Calculations with PBEsol in GPAW gave change in volume per atom and distance to the site's neighbours for 7 selenium-doped crystals. The table collects the results.

```json
[
  {"crystal": "MoP", "crystal structure": "WC type", "defect": "Se-doped, cell of 36 atoms", "change in volume (%)": 0.792, "mean distance to neighbours (Å)": 2.4947},
  {"crystal": "NbP", "crystal structure": "Imm2", "defect": "Se-doped, +0.75% biaxial strain in the (100) plane, cell of 36 atoms", "change in volume (%)": 0.162, "mean distance to neighbours (Å)": 2.5738},
  {"crystal": "Sr3Ge2As4", "crystal structure": "P2_1/c", "defect": "Se-doped, cell of 36 atoms", "change in volume (%)": -0.096, "mean distance to neighbours (Å)": 2.6050},
  {"crystal": "GaSb", "crystal structure": "zinc blende", "defect": "Se-doped, cell of 32 atoms", "change in volume (%)": 0.074, "mean distance to neighbours (Å)": 2.6100},
  {"crystal": "Ca2AsCl", "crystal structure": "P3m1", "defect": "Se-doped, cell of 36 atoms", "change in volume (%)": -0.141, "mean distance to neighbours (Å)": 2.8426},
  {"crystal": "RbSn2AsBr2", "crystal structure": "P-6m2", "defect": "Se-doped, cell of 24 atoms", "change in volume (%)": -1.134, "mean distance to neighbours (Å)": 3.2087},
  {"crystal": "Rb2ICl", "crystal structure": "P4/mmm", "defect": "Se-doped, cell of 32 atoms", "change in volume (%)": 0.888, "mean distance to neighbours (Å)": 3.5500}
]
```

Across this table, knowing the change in volume per atom of a crystal says little about its distance to the site's neighbours. The distance to the site's neighbours is largest for Se-doped Rb2ICl (3.5500 Å). It is smallest for Se-doped MoP (2.4947 Å).